Results: density and mean nearest-neighbour distance for crystals that contain tellurium

For 8 crystals that contain tellurium I calculated the density and mean nearest-neighbour distance with PBEsol, using VASP 6.6.1. The results are in the table. Mean atomic mass is taken from the formula and is not an output of the runs.

| crystal | structure | density (g/cm³) | mean nearest-neighbour distance (Å) | mean atomic mass (u) |
|---|---|---|---|---|
| VBiTe4 | P2/m | 7.45 | 2.74 | 128 |
| LaYTe2O2 | Aea2 | 6.63 | 2.49 | 86 |
| TeSe | P1 | 6.18 | 2.62 | 103 |
| Ge3Sn2Te2Se2S | Cm | 5.90 | 2.70 | 90 |
| InAgTeS | I2_12_12_1 | 5.66 | 2.58 | 96 |
| Cu3SbTeS3 | Cm | 5.33 | 2.32 | 67 |
| MoTeO6 | I4/m | 5.07 | 1.89 | 40 |
| Mg4HgTe5 | I-4 | 4.62 | 2.79 | 94 |

Of all entries, Mg4HgTe5 comes out with the largest mean nearest-neighbour distance (2.79 Å). The smallest mean nearest-neighbour distance is that of MoTeO6, at 1.89 Å. As a rule in this table, a higher mean atomic mass goes together with a larger mean nearest-neighbour distance. An exception is TeSe: its mean atomic mass is higher than that of Mg4HgTe5 (103 u against 94 u), yet its mean nearest-neighbour distance is smaller (2.62 Å against 2.79 Å).